Point defects in crystals that contain hafnium: maximum atomic spin moment and maximum gap near the Fermi level

For 13 point defects in crystals that contain hafnium, maximum atomic spin moment and maximum gap near the Fermi level were calculated with mBJ using VASP. The results are listed below. Crystal structures were relaxed beforehand with r2SCAN.

| crystal | crystal structure | defect | max. spin moment of an atom (μB) | max. gap near the Fermi level (eV) |
|---|---|---|---|---|
| HfTiO4 | P2_12_12 | Nb-doped, cell of 24 atoms | 0.55 | 3.221 |
| Ba2HfTiO6 | Fm-3m | Fe-doped, cell of 40 atoms | 3.62 | 0.888 |
| ZrHfGe2O8 | P422 | Y-doped, cell of 48 atoms | 0.05 | 4.817 |
| HfSiO4 | I4_1/amd | 25% Al | 0.22 | 6.536 |
| HfSnO4 | Pmn2_1 | 6.25% N | 0.59 | 3.832 |
| Zr3HfO8 | Amm2 | Nb-doped, cell of 24 atoms | 0.91 | 3.141 |
| HfO2 | P4_2/nmc | N-doped, cell of 24 atoms | 0.56 | 2.676 |
| HfSn3O8 | Pmmm | V-doped, cell of 24 atoms | 0.89 | 2.384 |
| Sr2HfSnO6 | I4/m | In-doped, cell of 40 atoms | 0.17 | 5.221 |
| ZrHf3O8 | Amm2 | Nb-doped, cell of 24 atoms | 0.91 | 3.135 |
| ZrHfO4 | I4_1/a | 12.5% N | 0.59 | 3.051 |
| Hf2SiGeO8 | I-4 | In-doped, cell of 24 atoms | 0.17 | 5.716 |
| Hf3Si3N8 | C2 | N vacancy (site 3 of 4), cell of 27 atoms | 0.34 | 1.569 |

At the top of the maximum gap near the Fermi level range is HfSiO4 with 25% Al with 6.536 eV. At the bottom is Fe-doped Ba2HfTiO6 with 0.888 eV. Maximum gap near the Fermi level and maximum atomic spin moment tend to move in opposite directions: where maximum gap near the Fermi level is larger, maximum atomic spin moment is usually smaller. Nb-doped Zr3HfO8 and the N vacancy in Hf3Si3N8 run against this tendency. Nb-doped Zr3HfO8 has the larger maximum gap near the Fermi level, 3.141 eV against 1.569 eV, yet its maximum atomic spin moment is larger: 0.91 μB against 0.34 μB.